**Crystals that contain silicon compared by band gaps**

GPAW calculations with MS2 give the band gaps of the 14 crystals that contain silicon listed here. Geometries come from an earlier relaxation with r2SCAN. The mean atomic mass is not a calculated result but follows from the formula.

```
crystal            band gap (eV)  mean atomic mass (u)
WSiGe (Cm)                 0.000                    95
HfTi3Si4 (P2_1/m)          0.000                    54
W2MoSi4Ge2 (C2/m)          0.000                    80
ScAlSi2O7 (C2)             5.088                    22
Si2GeSn (Cm)               0.336                    62
TaWSi3Ge (Cm)              0.000                    87
Si2GeCO8 (C2)              5.262                    22
SiGeO4 (Cmmm)              3.621                    27
Si4GeSn2C (Cm)             0.000                    54
SiC5 (P3m1)                1.711                    15
TiWSi2 (Pmm2)              0.000                    72
ZrSi2GeO8 (C2)             5.036                    29
Si5Sn (P-6m2)              0.185                    43
TiSiC2 (Pmc2_1)            0.735                    25
```

Band gap and mean atomic mass tend to move in opposite directions across the table. Counter to this, the mean atomic mass of ZrSi2GeO8 (29 u) is higher than that of SiC5 (15 u), although ZrSi2GeO8 has the larger band gap (5.036 eV against 1.711 eV). The 4 crystals that contain oxygen have a mean band gap of 4.752 eV, against 0.297 eV for the rest.